Table of electron affinity, surface energy and ionisation energy for films that contain germanium

The table covers 10 films that contain germanium. Their electron affinity, surface energy and ionisation energy were not measured but calculated, using PBEsol as implemented in SIESTA 5.4.2.

| crystal | crystal structure | film | electron affinity (eV) | surface energy (J/m²) | ionisation energy (eV) |
|---|---|---|---|---|---|
| Mg2GeSe3(11-20) | P-3m1 | 3.9 Å | 3.348 | 0.4 | 5.6 |
| GePb4Te4Se(11-20) | R3m | 4.4 Å | 3.610 | 0.3 | 4.7 |
| Ge5Te3S2(010) | Cm | 8.0 Å | 4.020 | 0.4 | 4.8 |
| Ge2TeS(010) | Cm | 8.0 Å | 4.067 | 0.3 | 4.8 |
| Ge7C(11-20) | P3m1 | 9.5 Å | 4.369 | 0.6 | 4.5 |
| Ge2SiN4(010) | P2_1/m | 6.0 Å | 4.733 | 2.3 | 6.1 |
| Si2GeN4(010) | P2_1/m | 7.4 Å | 4.765 | 2.7 | 5.8 |
| CdGeN2(11-20) | P3m1 | 8.2 Å | 4.821 | 0.8 | 4.9 |
| SiGeO4(001) | P2_1 | 7.0 Å | 4.977 | 1.6 | 8.0 |
| GeO2(0001) | P3_121 | 13.3 Å | 5.116 | 0.9 | 8.2 |

- With almost equal electron affinities, 4.765 eV for Si2GeN4(010) and 4.821 eV for CdGeN2(11-20), the two crystals still differed clearly in surface energy: 2.7 J/m² against 0.8 J/m².
- A larger electron affinity tended to go with a higher surface energy in this table.
- Not every pair followed it. GeO2(0001) had a larger electron affinity than Si2GeN4(010) (5.116 eV against 4.765 eV), but a surface energy of 0.9 J/m², which was lower than the 2.7 J/m² of Si2GeN4(010).